We calculated the formation energy, minimum optical phonon frequency, mean nearest-neighbour distance and maximum zone-centre phonon frequency without LO shift of 13 crystals that contain carbon with PET-OMat-S in UPET 0.3.1, and the table collects the results.

```
crystal             formation energy (eV/atom)  min. optical phonon at Γ (cm⁻¹)  mean nearest-neighbour distance (Å)  max. phonon at Γ, no LO shift (cm⁻¹)
Hf3Nb3CN5 (P4mm)                         −1.28                            37.32                                2.208                                580.52
TaNb3C2N2 (Cm)                           −0.71                           126.81                                2.112                                691.54
Nb2GeC (P6_3/mmc)                        −0.57                            91.46                                2.351                                598.19
HfV3C4 (C2/m)                            −0.53                           133.24                                2.078                                720.66
Nb2W2CN (P4mm)                           −0.48                           117.50                                2.141                                633.68
TiSi4C5 (P3m1)                           −0.18                            96.05                                1.911                                870.65
Y2Re4GeSnC2 (Amm2)                       −0.15                            66.01                                2.243                                882.21
TiSiC2 (Cm)                              −0.11                            56.38                                1.935                                801.77
Mn6GeSnC2 (P4/mmm)                       −0.11                            97.87                                2.078                                663.68
Mg6Zn2CN (P4/mmm)                        −0.10                            97.78                                2.337                                587.06
TaSiC2 (R3m)                              0.06                           143.61                                1.971                                722.27
OsBC (P6_3mc)                             0.51                          −147.25                                1.828                                841.76
Sn6C5 (C2/m)                              1.17                            74.32                                2.367                                466.79
```

No clear link between formation energy and mean nearest-neighbour distance can be seen in these values. A mean formation energy of −0.76 eV/atom holds for the 4 crystals that contain niobium, against 0.06 eV/atom for the rest. Among these crystals, Hf3Nb3CN5 has the lowest formation energy, −1.28 eV/atom, while that of Sn6C5 is highest, 1.17 eV/atom. Negative numbers in the phonon table are not real frequencies but imaginary ones. Their presence shows that the crystal is unstable in this form. These results say nothing about whether each crystal can be made. Several exist only as calculated structures.